Here I collect 9 crystals of three elements and give their effective electron mass and density, each calculated with PBEsol using VASP.

| crystal | electron mass (mₑ) | density (g/cm³) |
|---|---|---|
| Li8SeO3 (Pm-3m) | 0.56 | 2.454 |
| Mg5Se4S (I-4m2) | 0.20 | 3.071 |
| RbInH4 (I-4m2) | 0.39 | 3.109 |
| NaInSe2 (I-42d) | 0.20 | 4.100 |
| CrCuS2 (R-3m) | 0.80 | 4.239 |
| CsPbI3 (I4/mcm) | 0.17 | 5.082 |
| AlInSe3 (Cm) | 0.14 | 5.235 |
| NbInO4 (Cmmm) | 0.62 | 6.099 |
| Hf3TiO8 (P-43m) | 2.07 | 9.370 |

Knowing the effective electron mass of a crystal in this table tells me little about its density. Averaged over the 4 crystals that contain selenium, the density is 3.715 g/cm³, compared with 5.580 g/cm³ for the remaining crystals.